Minimum direct gap and volume per atom of crystals that contain antimony

Here we look at 20 crystals that contain antimony. Their minimum direct gap and volume per atom, given in the table, come from calculations with r2SCAN+D3(BJ)-ATM carried out in the unnamed code. Calculations of this kind do not show whether all of these crystals can actually be made, and some of them exist only on paper.

| crystal | minimum direct gap (eV) | volume per atom (Å³) |
|---|---|---|
| K2Al2Sb2O7 (P-3m1) | 4.03 | 16.89 |
| Ba2AlSbO6 (P4/mmm) | 1.55 | 12.75 |
| K5CuSb2 (R-3m) | 1.53 | 34.83 |
| SbI3Cl8 (P-1) | 1.49 | 32.01 |
| KBa4Sb3O (I4/mcm) | 1.36 | 36.07 |
| B6Sb5P (P31m) | 1.26 | 16.64 |
| Al2InSb3 (Cm) | 1.25 | 30.87 |
| Al5SbAs4 (Imm2) | 1.21 | 23.82 |
| Al2SbAs (P3m1) | 1.03 | 25.79 |
| CuSbCl4 (C2/m) | 0.78 | 24.84 |
| MgGeSb2 (I-42d) | 0.76 | 31.00 |
| Ga5SbAs4 (Imm2) | 0.60 | 23.61 |
| Ga3SbAs2 (I-4m2) | 0.53 | 24.41 |
| GeSbTe3 (R-3) | 0.41 | 32.99 |
| AlInSbAs (P3m1) | 0.40 | 28.54 |
| In4SbP3 (P-43m) | 0.38 | 27.63 |
| AgSbS (Pnma) | 0.34 | 26.70 |
| Al2GaIn2Sb5 (R3m) | 0.28 | 31.18 |
| Ga4SbAs2P (Amm2) | 0.23 | 23.33 |
| GaInSb2 (Pmn2_1) | 0.17 | 31.47 |

The minimum direct gap ranges from 0.17 eV for GaInSb2 up to 4.03 eV for K2Al2Sb2O7. In this set of crystals, knowing the minimum direct gap tells us little about the volume per atom. Taking the 3 crystals that contain oxygen as one group, we find a mean minimum direct gap of 2.31 eV, and for all other crystals 0.74 eV. Compare Ba2AlSbO6 and K5CuSb2. Their minimum direct gap is almost equal (1.55 eV and 1.53 eV), while the volume per atom is 12.75 Å³ for the first and 34.83 Å³ for the second.